Elastic constant C12, band gap and Young's modulus for a set of crystals that contain zinc

Using PBEsol in VASP, we obtain the elastic constant C12, band gap and Young's modulus of 11 crystals that contain zinc. The table below lists the results.

```
crystal     structure  C12 (GPa)  band gap (eV)  Young's modulus (GPa)
KZn4As3        P4/mmm       15.8            0.0                     44
ZnCd2TeS2        P3m1       40.1            0.0                     47
Zn2HgTe3       P6_3mc       35.5            0.3                     50
Y3Mg2Zn         P-3m1       32.6            0.0                     65
ZnPdF6            R-3        7.1            1.6                     66
Zn2CdS3          P3m1       50.2            1.4                     71
LuZn        CsCl type       58.4            0.0                    106
LuZnInNi        F-43m       88.1            0.0                    108
Mg5ZnS6        P4/mmm       44.5            1.2                    134
MgTiZnSnO6         R3      138.7            2.7                    163
ZrZn2Ga        P4/mmm       83.6            0.0                    183
```

On the whole, the Young's modulus rises with the elastic constant C12, with some exceptions. Compared with ZnPdF6, ZnCd2TeS2 has a higher elastic constant C12, 40.1 GPa against 7.1 GPa, but a Young's modulus that is lower, 47 GPa against 66 GPa. ZrZn2Ga has the highest Young's modulus in the table, 183 GPa, and KZn4As3 has the lowest, 44 GPa. Band gaps calculated with PBEsol are usually smaller than measured ones. Not every crystal here is known to exist outside of calculations, and this kind of calculation cannot settle whether it can be made.